**Crystals of space group I-4 compared by lattice parameter c and band gap**

This entry covers 10 crystals of space group I-4. Their lattice parameter c and band gap come from SG4 calculations run in VASP.

| crystal | c (Å) | band gap (eV) |
|---|---|---|
| ZnCu2GeSe4 | 11.0560 | 0.000 |
| TlCu2BSe4 | 10.9728 | 0.000 |
| Cu2ZnSnSe4 | 11.3137 | 0.000 |
| Al2InAgTe4 | 8.4166 | 0.000 |
| CuAgHgSnSe4 | 11.5517 | 0.000 |
| Cu2ZnSnS4 | 10.7484 | 0.177 |
| MgCu2GeSe4 | 11.3270 | 0.190 |
| Al2CuAgTe4 | 12.0461 | 1.101 |
| NaAl2AgTe4 | 11.6101 | 1.467 |
| LiAl2AgTe4 | 11.8862 | 1.825 |

Splitting the table helps here: 4 crystals contain tellurium, with a mean band gap of 1.098 eV, against 0.061 eV for the others. In general, where the band gap is larger, the lattice parameter c is larger too, with some exceptions. Cu2ZnSnS4 does not fit this tendency. Its band gap is larger than that of Cu2ZnSnSe4 (0.177 eV against 0.000 eV), yet its lattice parameter c is smaller (10.7484 Å against 11.3137 Å).